Work function and density of states near the Fermi level of films with (0001) faces

Below you will find 8 films with (0001) faces with their work function and density of states near the Fermi level, all of them computed with PBEsol in Quantum ESPRESSO 7.5. I should mention that the geometries were relaxed with PBE before these calculations were done.

```
crystal	crystal structure	film	work function (eV)	DOS within 0.2 eV of the Fermi level (states/eV per atom)
Cs(0001)	hcp	17.6 Å	2.1	1.254
Fe3Ni2(0001)	–	8 Å, Fe at the surface	3.9	1.398
Ag(0001)	R-3m	21.8 Å	4.6	0.307
Ga3Ni2(0001)	P-3m1	4.9 Å	4.7	0.574
Al3Ni2(0001)	–	12 Å, Ni at the surface	4.7	0.612
FeCo2(0001)	P-3m1	12.3 Å	5.1	1.258
Mn3Ir(0001)	–	8 Å, Mn at the surface	5.1	1.222
Ru(0001)	hcp	12.9 Å	5.2	1.024
```

In this table, the work function and the density of states near the Fermi level are not related in any clear way. The smallest work function belongs to Cs(0001), at 2.1 eV. The largest belongs to Ru(0001), at 5.2 eV.